Calculated values of the Poisson's ratio, elastic constant C33, elastic constant C13 and longitudinal speed of sound follow for 10 crystals that contain arsenic. The method is PET-MAD-S 1.6, and the program is UPET.

| crystal | Poisson's ratio | C33 (GPa) | C13 (GPa) | longitudinal speed of sound (km/s) |
|---|---|---|---|---|
| Al3In3Sb5As (P3m1) | 0.287 | 96.3 | 28 | 4.041 |
| MgSiAs2 (R-3m) | 0.245 | 137.3 | 40 | 5.583 |
| ZnCdPb2As4 (I-4) | 0.306 | 73.1 | 43 | 3.568 |
| CsHg4As3 (P4/mmm) | 0.324 | 26.2 | 18 | 2.092 |
| GaInBiAs (R3m) | 0.268 | 93.8 | 24 | 3.558 |
| Nb2AsP (P-6m2) | 0.225 | 352.3 | 114 | 6.532 |
| NaAsNF (R3m) | 0.313 | 102.6 | 32 | 5.102 |
| GaIn2As2P (I-4m2) | 0.280 | 88.8 | 47 | 4.431 |
| Al3B2Sb3As2 (R3m) | 0.254 | 170.0 | 38 | 5.180 |
| Li2Be2SbAs (P-6m2) | 0.246 | 51.3 | 10 | 4.915 |

In most cases, a crystal whose elastic constant C33 is higher also has a higher longitudinal speed of sound. GaInBiAs and Li2Be2SbAs run against this tendency. GaInBiAs has the higher elastic constant C33, 93.8 GPa against 51.3 GPa, but its longitudinal speed of sound, 3.558 km/s, is lower than the 4.915 km/s of Li2Be2SbAs. The longitudinal speed of sound ranges from 2.092 km/s for CsHg4As3 to 6.532 km/s for Nb2AsP.